Calculated maximum atomic spin moment and gap between filled and empty levels of point defects in crystals that contain sulfur

For 9 point defects in crystals that contain sulfur, the maximum atomic spin moment and gap between filled and empty levels below were calculated with HSE06 in VASP 6.6.1. The geometries come from an earlier relaxation with another method, PBEsol.

```
crystal  crystal structure                                              defect  max. spin moment of an atom (μB)  gap between filled and empty levels (eV)
MnS                   R-3m                    H interstitial, cell of 29 atoms                              4.39                                     2.018
ZrS2                     –                 Zr vacancy, sheet, cell of 35 atoms                              0.37                                     2.007
MoSeS                    –                                       25% As, sheet                              0.26                                     0.128
Mo4Se7S                  –  Mo vacancy (next to 6 Se), sheet, cell of 35 atoms                              0.26                                     0.475
PbS              rock salt                  Pb-on-S antisite, cell of 54 atoms                              0.60                                     0.124
MgCd2S3               P3m1                           P-doped, cell of 24 atoms                              0.31                                     0.000
K6ZnS4              P6_3mc                                            6.25% As                              0.35                                     1.202
CdZnS2              Cmc2_1   12.5% Sb, −2% biaxial strain in the (10-10) plane                              0.28                                     0.000
CdHgTeS               P3m1   11.1% V, +0.8% biaxial strain in the (0001) plane                              2.01                                     0.000
```

Sorting by gap between filled and empty levels does not sort the crystals by maximum atomic spin moment in any clear way. The H interstitial in MnS and the Zr vacancy in ZrS2 have nearly the same gap between filled and empty levels (2.018 eV and 2.007 eV), but their maximum atomic spin moment differs clearly: 4.39 μB against 0.37 μB.